Films that contain tellurium: electron affinity, surface energy and ionisation energy

For 10 films that contain tellurium I calculated electron affinity, surface energy and ionisation energy with PBEsol. The runs were done in VASP, and the results are in the table.

\begin{tabular}{lrrrrr}
\hline
crystal & crystal structure & film & electron affinity (eV) & surface energy (J/m²) & ionisation energy (eV) \\
\hline
Cd2TeS(11-20) & P3m1 & 4.3 Å & 3.46 & 0.217 & 5.79 \\
ZnCdTe2(11-20) & P3m1 & 4.4 Å & 3.11 & 0.222 & 5.60 \\
Cd5TeSe2S2(100) & I-4m2 & 8.6 Å & 4.30 & 0.326 & 5.38 \\
NaInTe2(101) & I4/mcm & 8.1 Å & 3.88 & 0.421 & 4.96 \\
MnCdTe2(11-20) & P3m1 & 6.8 Å & 4.49 & 0.316 & 4.85 \\
RhAsTe(001) & P2\_13 & 12.3 Å & 4.70 & 1.052 & 4.81 \\
RuTe2(010) & Pnnm & 6.4 Å & 4.69 & 1.130 & 4.79 \\
LiSbTe2(11-20) & P-3m1 & 6.4 Å & 4.60 & 0.534 & 4.69 \\
GeSnTe2(11-20) & R3m & 6.4 Å & 4.28 & 0.427 & 4.61 \\
Pb3Te2Se(10-10) & P-3m1 & 3.9 Å & 4.09 & 0.540 & 4.11 \\
\hline
\end{tabular}

Surface energy and ionisation energy run against each other here: a higher surface energy mostly comes with a lower ionisation energy. RhAsTe(001) goes against this: its surface energy is higher than that of GeSnTe2(11-20) (1.052 J/m² against 0.427 J/m²), yet its ionisation energy is higher (4.81 eV against 4.61 eV).

Of all entries, Cd2TeS(11-20) has the highest ionisation energy, at 5.79 eV. Pb3Te2Se(10-10) has the lowest, at 4.11 eV. Mean ionisation energy: 5.40 eV for the 4 crystals that contain cadmium, 4.66 eV for the remaining ones.